Point defects in crystals that contain germanium: distance to the site's neighbours, density of states near the Fermi level and change in volume per atom

We use GPAW to calculate, with PBEsol, the distance to the site's neighbours, density of states near the Fermi level and change in volume per atom of 13 point defects in crystals that contain germanium. The table collects the results.

\begin{tabular}{lrrrrr}
\hline
crystal & crystal structure & defect & mean distance to neighbours (Å) & DOS within 0.4 eV of the Fermi level (states/eV per atom) & change in volume (\%) \\
\hline
W2Si3Ge & Amm2 & 16.7\% Bi & 2.75 & 0.2 & 2.29 \\
Cu3Ge & P-6m2 & In-doped, cell of 36 atoms & 2.72 & 0.3 & 1.48 \\
HfTiGe2 & Pmma & 25\% Zr & 2.92 & 0.5 & 0.16 \\
SiGe & Iba2 & 6.25\% As & 2.50 & 0.2 & 0.71 \\
Ge & diamond & 3.12\% B & 2.13 & 0.1 & -3.23 \\
Si4GeSn2C5 & P3m1 & 6.25\% Bi & 2.34 & 0.2 & 2.79 \\
Ge5C3 & Pmm2 & 8.33\% P & 2.31 & 0.1 & 4.07 \\
FeGe & P6/mmm & 11.1\% Si & 2.41 & 0.8 & -0.84 \\
Si3Ge2C & I-4m2 & 6.67\% Al & 2.37 & 0.2 & 0.53 \\
YAl2Ge2 & P-3m1 & As-doped, cell of 30 atoms & 2.57 & 0.3 & 0.28 \\
SiGe2Pb & Pmm2 & 25\% P & 2.59 & 0.2 & 0.61 \\
Si3Ge4C & P3m1 & 8.33\% Mn & 2.36 & 0.2 & -0.76 \\
Ti2SiGe & Cmmm & 6.25\% Nb & 2.80 & 0.6 & 0.59 \\
\hline
\end{tabular}

Crystals with a larger distance to the site's neighbours mostly have a higher density of states near the Fermi level as well. The tendency fails for W2Si3Ge with 16.7% Bi against FeGe with 11.1% Si: the distance to the site's neighbours of W2Si3Ge with 16.7% Bi is larger (2.75 Å versus 2.41 Å), and still its density of states near the Fermi level is lower (0.2 states/eV per atom versus 0.8 states/eV per atom).